Listed below are the maximum zone-centre phonon frequency without LO shift and lattice parameter a of 6 crystals of space group P3m1. All values were obtained from revPBE calculations in GPAW 26.7.0.

| crystal | max. phonon at Γ, no LO shift (cm⁻¹) | a (Å) |
|---|---|---|
| GaAlN2 | 687.82 | 3.211 |
| GaBP2 | 688.70 | 3.562 |
| Al2SbAs | 339.99 | 4.242 |
| Zn2TeSe | 192.00 | 4.246 |
| CaBe2CS | 829.92 | 3.461 |
| GaAlP2 | 418.20 | 3.922 |

With some exceptions, the crystals with a higher maximum zone-centre phonon frequency without LO shift are those with a smaller lattice parameter a. GaBP2 and GaAlN2 do not follow this trend. GaBP2 has the higher maximum zone-centre phonon frequency without LO shift (688.70 cm⁻¹ against 687.82 cm⁻¹), but its lattice parameter a is larger (3.562 Å against 3.211 Å). The maximum zone-centre phonon frequency without LO shift ranges from 192.00 cm⁻¹ for Zn2TeSe to 829.92 cm⁻¹ for CaBe2CS.